Calculated shear modulus, elastic constant C33 and elastic constant C13 of 11 crystals of space group P3m1 are collected in the table. All values were obtained with SevenNet-0 in SevenNet 0.13.0.

<table>
<tr><th>crystal</th><th>shear modulus (GPa)</th><th>C33 (GPa)</th><th>C13 (GPa)</th></tr>
<tr><td>Ta2WCN2</td><td>110.04</td><td>546</td><td>155.6</td></tr>
<tr><td>TiWN</td><td>104.56</td><td>536</td><td>217.8</td></tr>
<tr><td>CoNiPt</td><td>75.90</td><td>403</td><td>162.6</td></tr>
<tr><td>AlCuPt</td><td>30.02</td><td>247</td><td>109.7</td></tr>
<tr><td>Zr4Hf2B5C</td><td>89.35</td><td>240</td><td>125.8</td></tr>
<tr><td>Al6CoPt3</td><td>33.59</td><td>196</td><td>101.2</td></tr>
<tr><td>Al2AsP</td><td>35.69</td><td>141</td><td>50.2</td></tr>
<tr><td>Mn3Ni2PtSb3</td><td>22.19</td><td>135</td><td>87.5</td></tr>
<tr><td>InNi2AgBi</td><td>19.38</td><td>120</td><td>67.2</td></tr>
<tr><td>GaIn2Sb2As</td><td>13.22</td><td>61</td><td>29.3</td></tr>
<tr><td>AuSbTe2</td><td>1.93</td><td>42</td><td>30.7</td></tr>
</table>

The highest shear modulus in the set belongs to Ta2WCN2, at 110.04 GPa, while AuSbTe2 has the lowest shear modulus, at 1.93 GPa. Where the shear modulus is higher, the elastic constant C33 is usually higher too. Al2AsP departs from this trend. Its shear modulus is higher than that of AlCuPt (35.69 GPa against 30.02 GPa), yet its elastic constant C33 is lower (141 GPa against 247 GPa). The 3 crystals that contain antimony have a mean shear modulus of 12.45 GPa, compared with 62.32 GPa for the others.